Each of the 13 point defects in crystals that contain gold in the table was calculated with PBE in VASP 6.6.1, and the columns give the resulting maximum shift of a host atom, defect formation energy and outward shift of the neighbours.

| crystal | crystal structure | defect | max. shift of a host atom (Å) | defect formation energy (eV) | mean outward shift of neighbours (Å) |
|---|---|---|---|---|---|
| Mg2Cu3Au | R-3m | Mg-on-Au antisite, −0.75% biaxial strain in the (0001) plane, cell of 24 atoms | 0.087 | 0.96 | 0.0 |
| CuAu7 | C2/m | Au vacancy (site 3 of 4), cell of 23 atoms | 0.096 | 0.62 | 0.0 |
| YCu4Au | F-43m | Y-on-Cu antisite, cell of 24 atoms | 0.143 | 1.27 | 0.1 |
| LuInAu2 | Heusler | Lu-on-In antisite, cell of 32 atoms | 0.085 | -0.91 | -0.1 |
| Mg5Au | R32 | Mg vacancy (next to 2 Au and 10 Mg), cell of 23 atoms | 0.233 | 0.69 | -0.1 |
| MgBe4Au3 | R3 | Mg-on-Au antisite, cell of 32 atoms | 0.431 | 0.92 | 0.1 |
| YMgAuPb | I-4m2 | Au-on-Pb antisite, −1% biaxial strain in the (001) plane, cell of 32 atoms | 0.162 | -1.24 | -0.1 |
| CsAuBr3 | I4/mmm | Au vacancy (2-fold site), cell of 29 atoms | 0.422 | 1.30 | 0.4 |
| LaMgAlAu | F-43m | La-on-Al antisite, cell of 32 atoms | 0.184 | 1.08 | 0.1 |
| YAuO2 | P6_3/mmc | Au vacancy, −1.5% biaxial strain in the (0001) plane, cell of 31 atoms | 0.137 | 1.10 | 0.1 |
| ZnAu2SiO4 | P-3m1 | O vacancy (3-fold site), cell of 31 atoms | 0.034 | 6.13 | 0.0 |
| CuAuSn2 | R3 | Cu vacancy (site 2 of 3), cell of 23 atoms | 0.096 | 0.34 | 0.0 |
| CuAu | P4/mmm | Au-on-Cu antisite, cell of 32 atoms | 0.076 | 0.19 | 0.0 |

- The highest defect formation energy in the table belongs to the O vacancy in ZnAu2SiO4 (6.13 eV), the lowest to the Au-on-Pb antisite in YMgAuPb (-1.24 eV).
- Where the outward shift of the neighbours is larger, the defect formation energy is usually higher too.
- The tendency does not hold for the Mg-on-Au antisite in MgBe4Au3 and the O vacancy in ZnAu2SiO4. With 0.1 Å against 0.0 Å, the Mg-on-Au antisite in MgBe4Au3 leads in outward shift of the neighbours, while its defect formation energy of 0.92 eV is lower than the 6.13 eV of the O vacancy in ZnAu2SiO4.